Each row of the table below is one of 9 point defects in crystals that contain silicon. The columns give the change in volume per atom, density of states near the Fermi level and distance to the site's neighbours, which we calculated with PBEsol in VASP 6.6.1.

| crystal | crystal structure | defect | change in volume (%) | DOS within 0.4 eV of the Fermi level (states/eV per atom) | mean distance to neighbours (Å) |
|---|---|---|---|---|---|
| TiSi | Pnma | 25% Sb | 9.04 | 0.53 | 2.74 |
| Si5Ge2C3 | I-4m2 | 10% In | 3.36 | 0.18 | 2.23 |
| CoNiSi4 | P4/mmm | Cu-doped, cell of 24 atoms | 1.12 | 0.18 | 2.37 |
| SrAl2Si2 | P-3m1 | Cd-doped, cell of 30 atoms | 1.07 | 0.19 | 2.65 |
| LaIrSi3 | I4mm | As-doped, cell of 25 atoms | 0.87 | 0.32 | 2.66 |
| HfTi3Si4 | Pm | 16.7% Nb | 0.43 | 0.39 | 2.64 |
| WSi2 | I4/mmm | Ti-doped, cell of 27 atoms | 0.27 | 0.21 | 2.61 |
| PdPtSi2 | P2_1/m | 6.25% Al, −2% biaxial strain in the (100) plane | 0.08 | 0.24 | 2.60 |
| TaSi2 | P6_422 | Mo-doped, cell of 27 atoms | −0.81 | 0.30 | 2.66 |

When we sorted the crystals by density of states near the Fermi level, the distance to the site's neighbours mostly rose along with it: where the density of states near the Fermi level was higher, the distance to the site's neighbours was usually larger too. The trend breaks for HfTi3Si4 with 16.7% Nb and Mo-doped TaSi2. Although the density of states near the Fermi level of HfTi3Si4 with 16.7% Nb is higher (0.39 states/eV per atom, compared with 0.30 states/eV per atom for Mo-doped TaSi2), the distance to the site's neighbours of HfTi3Si4 with 16.7% Nb is smaller (2.64 Å, compared with 2.66 Å). Likewise, PdPtSi2 with 6.25% Al had a higher density of states near the Fermi level than Cd-doped SrAl2Si2 (0.24 states/eV per atom versus 0.19 states/eV per atom). Its distance to the site's neighbours, however, was smaller: we obtained 2.60 Å for PdPtSi2 with 6.25% Al and 2.65 Å for Cd-doped SrAl2Si2.